This table gives calculated density of states near the Fermi level and substitution energy of 10 cobalt-doped crystals. The calculations were done with PBEsol in SIESTA 5.4.2.

\begin{tabular}{lrrrr}
\hline
crystal & crystal structure & defect & DOS within 0.4 eV of the Fermi level (states/eV per atom) & substitution energy (eV) \\
\hline
CrWSi4 & C2/m & Co-doped, cell of 36 atoms & 0.21 & 1.05 \\
LiGa2Pd & Heusler & Co-doped, cell of 32 atoms & 0.27 & 0.89 \\
Al4CuRu & I422 & Co-doped, cell of 24 atoms & 0.49 & 0.16 \\
NiPtSi & Imm2 & Co-doped, +3\% biaxial strain in the (110) plane, cell of 24 atoms & 0.40 & 0.11 \\
Ni8Si3Ge & Pm & Co-doped, cell of 24 atoms & 0.43 & 0.08 \\
CaFe2As2 & I4/mmm & Co-doped, cell of 25 atoms & 0.63 & -0.25 \\
MnAl6 & Cmcm & Co-doped, cell of 28 atoms & 0.31 & -0.34 \\
FeNiAs4 & R-3m & Co-doped, cell of 24 atoms & 0.56 & -0.35 \\
LaFeSi & P4/nmm & Co-doped, cell of 24 atoms & 0.79 & -0.43 \\
CuSe2 & Pa-3 & Co-doped, cell of 24 atoms & 0.53 & -0.81 \\
\hline
\end{tabular}

No crystal in the table exceeds the density of states near the Fermi level of Co-doped LaFeSi, 0.79 states/eV per atom, and none falls below that of Co-doped CrWSi4, 0.21 states/eV per atom. Crystals with higher substitution energies mostly have lower densities of states near the Fermi level. Compare Co-doped Al4CuRu and Co-doped MnAl6. With 0.16 eV, the substitution energy of Co-doped Al4CuRu is higher than the -0.34 eV of Co-doped MnAl6, yet its density of states near the Fermi level, 0.49 states/eV per atom, is higher than 0.31 states/eV per atom. The tendency likewise fails for Co-doped CaFe2As2 and Co-doped CuSe2. With -0.25 eV against -0.81 eV, Co-doped CaFe2As2 has the higher substitution energy, while its density of states near the Fermi level (0.63 states/eV per atom) is higher than that of Co-doped CuSe2 (0.53 states/eV per atom). Averaged over the 3 crystals that contain iron, the density of states near the Fermi level is 0.66 states/eV per atom. For the remaining crystals it is 0.38 states/eV per atom.

Only neutral defects are considered, and the reference for exchanged atoms is the pure elements.